GPAW 26.7.0 calculations with r2SCAN+D3(BJ) supplied the minimum direct gaps of the 9 crystals of space group P2_1/c tabulated below. Mean atomic masses in the table come directly from the formulas, not from the calculations.

\begin{tabular}{lrr}
\hline
crystal & mean atomic mass (u) & minimum direct gap (eV) \\
\hline
ZnH6C2 & 10.61 & 4.9 \\
Te3Cl2 & 90.74 & 1.6 \\
S3Cl2 & 33.42 & 2.1 \\
Se & 78.97 & 1.5 \\
CuTe2I & 111.41 & 1.0 \\
GeBr4 & 78.45 & 3.4 \\
Se3Cl2 & 61.56 & 1.9 \\
As2Se3 & 77.35 & 1.8 \\
AuCl3 & 75.83 & 1.5 \\
\hline
\end{tabular}

In most cases, a crystal whose mean atomic mass is higher has a smaller minimum direct gap. GeBr4 runs against this tendency: its mean atomic mass of 78.45 u is higher than that of Se3Cl2 (61.56 u), yet its minimum direct gap, 3.4 eV, is larger than the 1.9 eV of Se3Cl2.